### Table of minimum optical phonon frequency and volume per atom for crystals that contain silicon

The 20 crystals that contain silicon in the table come with their minimum optical phonon frequency and volume per atom. These are PBEsol results from the unnamed code.

| crystal | structure | min. optical phonon at Γ (cm⁻¹) | volume per atom (Å³) |
|---|---|---|---|
| Pd4SiGe | P-6m2 | -98 | 14.2 |
| Ta4Si3Ge | Pmmm | -98 | 15.6 |
| Hf2WSiO8 | I-4m2 | -85 | 11.7 |
| TiSiO4 | I4_1md | -77 | 9.1 |
| SiSn | P3m1 | 40 | 26.9 |
| Hf2TaNbSi4 | Pmmm | 43 | 16.2 |
| HfSiGeN4 | Cm | 45 | 10.7 |
| Si5Ge | P-3m1 | 54 | 20.4 |
| ZrTi2WSi4 | I-4m2 | 55 | 16.5 |
| LaRh3Si2 | P6/mmm | 61 | 16.3 |
| Co2PtSi6 | P-3m1 | 73 | 13.6 |
| SiGe | P2_1/m | 78 | 21.3 |
| NiPd3Si8 | Pm-3m | 78 | 15.2 |
| Ni2Pd4Si3 | Amm2 | 81 | 12.9 |
| TaWSi | P3m1 | 83 | 16.2 |
| Ti2SiGe | Pmmm | 91 | 14.9 |
| Pd3RuSi8 | Pm-3m | 102 | 15.4 |
| ZrTaSi | Ima2 | 108 | 17.2 |
| Cd2SiGeO6 | R3 | 112 | 10.8 |
| W2MoSi5Ge | Cm | 155 | 13.6 |

Sorting by volume per atom does not bring any clear order into the minimum optical phonon frequency. Ta4Si3Ge and Pd3RuSi8 have nearly the same volume per atom, 15.6 Å³ and 15.4 Å³. Their minimum optical phonon frequency differs clearly: -98 cm⁻¹ against 102 cm⁻¹. Among the entries, 3 contain oxygen. Their minimum optical phonon frequency averages -17 cm⁻¹, while the other crystals average 56 cm⁻¹. In this table, imaginary phonon frequencies are listed as negative numbers. Any such entry shows that the structure is unstable as given.